For 12 crystals of space group Immm, maximum atomic spin moment and volume per atom were computed with VASP at the PBEsol level and are collected below.

```
crystal    max. spin moment of an atom (μB)  volume per atom (Å³)
Mn2CoO3                               4.059                 9.689
Sc2MnS3                               3.904                16.789
Mg2FeNiF8                             3.739                11.210
FeCoNi5Pt                             2.906                11.179
Fe4Ni3                                2.552                10.854
Mn3Al4                                2.473                13.452
Sr3Fe2O5                              2.323                13.542
RuSi3O8                               1.157                 8.532
Hf3V2N5                               1.117                10.272
CoRu3                                 0.927                12.828
Ta2VN3                                0.844                 9.928
Ti2TaRuO8                             0.580                10.727
```

Across these crystals, volume per atom does not follow maximum atomic spin moment in any evident way. We find the smallest volume per atom for RuSi3O8, 8.532 Å³, and the largest for Sc2MnS3, 16.789 Å³.